A comparison of germanium-doped crystals by distance to the site's neighbours, density of states near the Fermi level and change in volume per atom

For this report I calculated the distance to the site's neighbours, density of states near the Fermi level and change in volume per atom of 17 germanium-doped crystals with PBE, using the unnamed code, and the results are collected in the table.

| crystal | crystal structure | defect | mean distance to neighbours (Å) | DOS within 0.4 eV of the Fermi level (states/eV per atom) | change in volume (%) |
|---|---|---|---|---|---|
| Ga6SbAs3PN | Cm | Ge-doped, cell of 48 atoms | 2.416 | 0.106 | -0.038 |
| La3Sn4 | Cmcm | Ge-doped, cell of 28 atoms | 3.264 | 0.521 | -1.202 |
| TiSi | Pnma | Ge-doped, cell of 32 atoms | 2.617 | 0.425 | 0.522 |
| HfNbAlC | P-3m1 | Ge-doped, cell of 32 atoms | 3.054 | 0.342 | -0.540 |
| ScZnSi | P-6m2 | Ge-doped, cell of 36 atoms | 2.458 | 0.421 | 0.460 |
| TaZnB4 | Pmmm | Ge-doped, cell of 24 atoms | 2.474 | 0.197 | 2.015 |
| TaNbCN | Pmm2 | Ge-doped, cell of 32 atoms | 2.442 | 0.549 | 3.842 |
| AlGaW2B2 | Amm2 | Ge-doped, cell of 30 atoms | 2.378 | 0.227 | 0.256 |
| Li5Al4 | C2/m | Ge-doped, cell of 72 atoms | 2.934 | 0.161 | -0.222 |
| BaCaSb4 | Pm | Ge-doped, cell of 24 atoms | 2.825 | 0.266 | -0.961 |
| TiTaSi4 | C2/m | Ge-doped, cell of 36 atoms | 2.644 | 0.424 | 0.510 |
| TaNbAsP | Imm2 | Ge-doped, cell of 36 atoms | 2.626 | 0.265 | 0.054 |
| NbReSi | P-62m | Ge-doped, cell of 27 atoms | 2.582 | 0.510 | 1.446 |
| CoNi3Si4 | R3 | Ge-doped, cell of 32 atoms | 2.613 | 0.362 | 0.931 |
| FeSb3 | Im-3 | Ge-doped, cell of 32 atoms | 2.331 | 0.714 | -0.641 |
| ZrPt3Si4 | Pm | Ge-doped, cell of 32 atoms | 2.771 | 0.478 | 0.753 |
| Fe4AsP | P4mm | Ge-doped, cell of 24 atoms | 2.457 | 0.999 | -1.040 |

For these crystals, knowing the change in volume per atom does not tell me much about the distance to the site's neighbours. Of all the crystals in the table, Ge-doped La3Sn4 has the largest distance to the site's neighbours (3.264 Å) and Ge-doped FeSb3 the smallest (2.331 Å).